# A look at lattice parameter c and mean nearest-neighbour distance in crystals of space group P4_2/mmc that contain sulfur

For 6 crystals of space group P4_2/mmc that contain sulfur, we calculated the lattice parameter c and mean nearest-neighbour distance. The calculations used PBEsol and were carried out in GPAW.

```
crystal  c (Å)  mean nearest-neighbour distance (Å)
PbS       7.91                                 2.79
NiS       5.70                                 2.17
PtS       6.08                                 2.31
SnS       7.85                                 2.66
PdS       6.10                                 2.31
CuS       5.94                                 2.27
```

As a rule, the mean nearest-neighbour distance is larger where the lattice parameter c is larger. Look at NiS 5.70 Å, PdS 6.10 Å, PtS 6.08 Å. Here one element steps down its group of the periodic table, but the lattice parameter c does not change in a single direction.